Listed here are 6 films that contain indium together with their minimum direct gap, ionisation energy and electron affinity. All values were obtained from rVV10 calculations carried out in VASP. For the relaxation of the structures, which was done first, PBE was used.

| crystal | crystal structure | film | minimum direct gap (eV) | ionisation energy (eV) | electron affinity (eV) |
|---|---|---|---|---|---|
| YScInN3(010) | Imm2 | 9.5 Å | 1.440 | 4.131 | 2.9 |
| YSc2In2N5(110) | C2/m | 9.4 Å | 0.569 | 4.218 | 3.6 |
| AlInP2(11-20) | R3m | 12.1 Å | 1.502 | 5.551 | 4.2 |
| In5As3P2(11-20) | R3m | 8.6 Å | 0.806 | 5.114 | 4.3 |
| Al2GaInN4(100) | I-4 | 11.5 Å | 0.532 | 4.964 | 4.6 |
| In2SeS2(100) | C2 | 19.8 Å | 0.353 | 6.041 | 5.7 |

- The largest minimum direct gap belongs to AlInP2(11-20) (1.502 eV), the smallest to In2SeS2(100) (0.353 eV).
- Across the table, the minimum direct gap is usually smaller where the electron affinity is larger.
- The tendency does not hold for AlInP2(11-20) and YScInN3(010): AlInP2(11-20) has the larger electron affinity of the two, 4.2 eV against 2.9 eV, but its minimum direct gap, 1.502 eV, is larger than that of YScInN3(010), 1.440 eV.